The density and mean nearest-neighbour distance given here for 15 crystals of space group P6/mmm were obtained by calculation, with CHGNet 0.3.0 as the method and the chgnet package as the code. The mean atomic mass listed here is derived from the formula, not computed by the workflow.

| crystal | density (g/cm³) | mean nearest-neighbour distance (Å) | mean atomic mass (u) |
|---|---|---|---|
| LuOs3B2 | 16.0 | 2.3392 | 127.88 |
| LaCo5 | 8.3 | 2.5339 | 72.26 |
| LaIr5 | 16.8 | 2.7443 | 183.34 |
| LaPd5 | 9.8 | 2.7804 | 111.83 |
| ZrB2 | 6.1 | 2.0735 | 37.61 |
| LaPt5 | 16.1 | 2.7951 | 185.72 |
| WO3 | 6.1 | 1.9338 | 57.96 |
| PrRu3C2 | 9.9 | 2.3086 | 78.02 |
| AlB2 | 3.2 | 1.9518 | 16.20 |
| NaHg2 | 8.9 | 3.1146 | 141.39 |
| LaNi5 | 8.4 | 2.5207 | 72.06 |
| BaPt5 | 15.2 | 2.8053 | 185.46 |
| RhPb | 11.9 | 2.8294 | 155.06 |
| ZrMn6Sn6 | 8.3 | 2.7422 | 87.16 |
| Zr4Al3 | 5.3 | 2.8154 | 63.69 |

Across the table, crystals with a larger mean nearest-neighbour distance mostly have a higher mean atomic mass as well, although the link is not strict. A counterexample appears with Zr4Al3 and LuOs3B2: with 2.8154 Å against 2.3392 Å, Zr4Al3 has the larger mean nearest-neighbour distance, and still its mean atomic mass is lower, at 63.69 u compared with 127.88 u.